# Calculated net spin moment per atom, mean nearest-neighbour distance and density of states near the Fermi level for films with (110) faces

We calculate the net spin moment per atom, mean nearest-neighbour distance and density of states near the Fermi level of 9 films with (110) faces with PBE, using the unnamed plane-wave code, and collect the results below.

| crystal | crystal structure | film | net moment per atom (μB) | mean nearest-neighbour distance (Å) | DOS within 0.2 eV of the Fermi level (states/eV per atom) |
|---|---|---|---|---|---|
| Ni2PdPt(110) | Pmmm | 4.3 Å | 0.6 | 2.5671 | 1.79 |
| CoAu(110) | P4/mmm | 5.9 Å | 1.0 | 2.6709 | 1.32 |
| Co(110) | fcc | 8.7 Å | 1.7 | 2.3915 | 1.15 |
| FeCoPd2(110) | Pmmm | 4.4 Å | 1.5 | 2.5011 | 1.12 |
| Fe4Ni(110) | I4/m | 13.5 Å | 2.3 | 2.4489 | 1.05 |
| Co2CuAg(110) | P4mm | 7.6 Å | 0.9 | 2.4491 | 0.71 |
| TiFeCo2(110) | – | 8 Å, Ti at the surface | 1.1 | 2.4204 | 0.68 |
| CoSi(110) | CsCl type | 17.7 Å | 0.3 | 2.3680 | 0.66 |
| Al5CoNi4(110) | P4/m | 9.1 Å | 0.0 | 2.4385 | 0.57 |

The mean nearest-neighbour distance ranges from 2.3680 Å for CoSi(110) up to 2.6709 Å for CoAu(110). In general, where the density of states near the Fermi level is higher, the mean nearest-neighbour distance is larger too. The trend fails for Co(110) against Co2CuAg(110): Co(110) leads in density of states near the Fermi level (1.15 states/eV per atom against 0.71 states/eV per atom), but its mean nearest-neighbour distance is smaller (2.3915 Å against 2.4491 Å).